Each row of the table is one of 13 crystals that contain mercury. The columns hold density, formation energy and mean nearest-neighbour distance, and these were computed in SIESTA with AM05.

```
crystal            density (g/cm³)  formation energy (eV/atom)  mean nearest-neighbour distance (Å)
Hg3Te2Se (P-3m1)              10.3                       -0.23                               2.9038
HgS (rock salt)                9.5                       -0.22                               2.7332
AuHgGe8 (C222)                 8.3                        0.12                               2.6403
Hg4TeO7 (F-43m)                8.2                       -0.37                               2.0788
TiHgN2 (P3m1)                  8.1                       -0.52                               1.9544
ZnHg4Te5 (I-4m2)               7.2                       -0.19                               2.8107
Ti2HgN2 (P4mm)                 6.9                       -1.11                               2.0482
HgZnTe2 (P6_3mc)               6.8                       -0.21                               2.7072
HgCdTe2 (P3m1)                 6.7                       -0.27                               2.8324
CdHgS2 (Ima2)                  6.3                       -0.53                               2.5272
CdHgS2 (F-43m)                 6.3                       -0.53                               2.5272
Cd3Hg2Se3S2 (R3m)              6.2                       -0.45                               2.5998
Mg3HgSe2S2 (Cmm2)              4.1                       -1.07                               2.5122
```

Of all the crystals here, Hg3Te2Se has the largest mean nearest-neighbour distance, with 2.9038 Å. The smallest mean nearest-neighbour distance is found for TiHgN2, with 1.9544 Å. Most crystals with a higher formation energy also have a larger mean nearest-neighbour distance. This is a tendency, not a strict rule. AuHgGe8 and Hg3Te2Se go against this tendency. AuHgGe8 has the higher formation energy of the two (0.12 eV/atom and -0.23 eV/atom), but its mean nearest-neighbour distance of 2.6403 Å is smaller than that of Hg3Te2Se, which is 2.9038 Å.